### Computed minimum optical phonon frequency, Young's modulus, minimum direct gap and Poisson's ratio of selected crystals that contain selenium

For 11 crystals that contain selenium, the minimum optical phonon frequency, Young's modulus, minimum direct gap and Poisson's ratio were calculated with the unnamed plane-wave code at the r2SCAN+D3(BJ) level and are given in the table.

```
crystal            min. optical phonon at Γ (cm⁻¹)  Young's modulus (GPa)  minimum direct gap (eV)  Poisson's ratio
H6Se4C13 (P-1)                                  24                   13.4                     1.87             0.32
In2TeSe (R3m)                                   37                   35.3                     0.59             0.25
Bi4TeSe5 (Cm)                                   39                   43.3                     0.56             0.27
Al4TeSeS2 (P3m1)                                22                   47.5                     1.76             0.24
GaSe (R3m)                                      60                   48.8                     1.46             0.24
SnSeS (P3m1)                                   145                   52.5                     1.79             0.24
GeSnSe2S2 (Pm)                                  81                   55.2                     0.74             0.25
SiSe2 (CdI2 type)                              134                   68.6                     1.48             0.22
MoSe2 (P6_3/mmc)                                26                   87.8                     1.50             0.22
WMoSe3S (Pmn2_1)                                24                   93.6                     1.36             0.21
WSe2 (P6_3/mmc)                                 22                   94.8                     1.61             0.20
```

Comparing the minimum direct gap with the minimum optical phonon frequency for these crystals gives no clear relation. Al4TeSeS2 and SnSeS have nearly the same minimum direct gap (1.76 eV and 1.79 eV) but clearly different minimum optical phonon frequencies (22 cm⁻¹ and 145 cm⁻¹). Calculations of this kind do not show whether all of these crystals can be made. Some of them exist only on paper.